The table below lists the band gap, volume per atom and density of 6 crystals of space group Imm2, calculated with TPSS in VASP 6.6.1. Unlike the other columns, the mean atomic mass is obtained from the formula rather than from the calculations.

| crystal | band gap (eV) | volume per atom (Å³) | mean atomic mass (u) | density (g/cm³) |
|---|---|---|---|---|
| VW3Si4Ge4 | 0.00 | 14.05 | 84 | 9.902 |
| SnSiO4 | 2.97 | 21.61 | 35 | 2.700 |
| In3As2P | 0.00 | 28.26 | 88 | 5.144 |
| In3SbAsP | 0.00 | 30.33 | 95 | 5.220 |
| Zn3Cd4Te7 | 0.92 | 32.70 | 110 | 5.582 |
| Cd3Te2Se | 0.67 | 33.85 | 112 | 5.490 |

A crystal with a higher mean atomic mass usually also has a larger volume per atom, with some exceptions. One counterexample is VW3Si4Ge4, whose mean atomic mass of 84 u is higher than that of SnSiO4 (35 u). Its volume per atom of 14.05 Å³ is nevertheless smaller than the 21.61 Å³ found for SnSiO4. Of all entries, Cd3Te2Se shows the largest volume per atom and VW3Si4Ge4 the smallest, with values of 33.85 Å³ and 14.05 Å³.